# The formation energy, net spin moment per atom and volume per atom of crystals that contain titanium

The formation energy, net spin moment per atom and volume per atom of 10 crystals that contain titanium were computed with optB88-vdW. SIESTA was used for all runs, and the table shows the results.

| crystal | structure | formation energy (eV/atom) | net moment per atom (μB) | volume per atom (Å³) |
|---|---|---|---|---|
| Ti2I3Cl3 | Pm | -1.657 | 0.000 | 30.361 |
| Ti2IBr2Cl3 | Pm | -1.783 | 0.000 | 27.431 |
| Ti2Br3Cl3 | Pm | -1.848 | 0.000 | 25.850 |
| TiTaNbVO8 | Pmm2 | -2.845 | 0.210 | 18.252 |
| Hf2TiNbO8 | Cmm2 | -3.467 | 0.083 | 12.044 |
| TiNbV2O8 | Immm | -2.930 | 0.250 | 10.721 |
| TiCo2Ni | P4/mmm | -0.376 | 0.365 | 11.565 |
| TiTaN2O | Fmmm | -1.662 | 0.199 | 11.622 |
| Ti2TaNbO8 | Immm | -3.266 | 0.072 | 11.321 |
| Ti2I2BrCl3 | Pm | -1.716 | 0.000 | 29.197 |

The 4 crystals that contain chlorine have a mean net spin moment per atom of 0.000 μB. The others have a mean of 0.197 μB. Crystals with a larger net spin moment per atom mostly have a smaller volume per atom. An exception to the trend: TiTaNbVO8 has a larger net spin moment per atom than Ti2TaNbO8 (0.210 μB against 0.072 μB), but a larger volume per atom (18.252 Å³ against 11.321 Å³).